Listed below are the density and volume per atom of 9 crystals that contain oxygen. The values were calculated with UPET 0.3.1 at the PET-OMat-S+D3(BJ) level.

```
crystal,structure,density (g/cm³),volume per atom (Å³)
WSnO5,C2,7.478,12.14
TaNb2BiO10,P-4,6.144,14.20
Mg2SiO4,spinel,3.533,9.45
GaBiO3,Pcca,7.709,14.08
Cs6Cl4O,R-3c,3.719,38.77
La2MgO4,I4/mmm,6.444,13.48
ZrW2O8,P-3m1,5.155,17.19
MgSnO3,I4/mcm,5.292,11.99
MgZn7O8,Cm,5.230,12.10
```

With 38.77 Å³, the volume per atom of Cs6Cl4O is the largest in the set. The smallest volume per atom, 9.45 Å³, is calculated for Mg2SiO4. A clear connection between volume per atom and density cannot be established from these data.

The mean atomic mass, in u, is divided by the volume per atom, in Å³, to give the density, which is converted to g/cm³ by multiplication by 1.6605. When the crystals are divided according to whether they contain magnesium, mean volumes per atom of 11.75 Å³ (for the 4 that do) and 19.28 Å³ (for the others) are obtained.